A table of crystals that contain yttrium and their formation energy and volume per atom

This table collects 8 crystals that contain yttrium together with their formation energy and volume per atom. The values come from calculations with MACE-MPA-0+D3(BJ), run in MACE. The mean atomic mass is worked out from the formula, not from the calculations.

| crystal | structure | formation energy (eV/atom) | mean atomic mass (u) | volume per atom (Å³) |
|---|---|---|---|---|
| YGaN2 | P-4m2 | -0.9183 | 47 | 14.59 |
| YSc2N3 | P-3m1 | -1.9954 | 37 | 12.31 |
| YIn2Cu3O6 | C2/m | -1.6537 | 50 | 14.61 |
| YAlN2 | P3m1 | -1.3500 | 36 | 14.10 |
| Y2AlGaO6 | R-3 | -3.2182 | 37 | 10.66 |
| YSbO4 | P2/c | -2.6352 | 46 | 12.83 |
| LuYSc2O6 | I-42m | -3.5631 | 45 | 12.20 |
| YAl3O6 | R-3 | -3.3328 | 27 | 11.06 |

Crystals with a larger volume per atom mostly have a higher formation energy as well. Here is one case that does not fit: the volume per atom is 12.20 Å³ for LuYSc2O6 and 10.66 Å³ for Y2AlGaO6, while the formation energy is -3.5631 eV/atom for LuYSc2O6 and -3.2182 eV/atom for Y2AlGaO6, so LuYSc2O6 has the lower formation energy of the two. Of all the crystals in the table, YIn2Cu3O6 has the largest volume per atom, 14.61 Å³, and Y2AlGaO6 has the smallest, 10.66 Å³.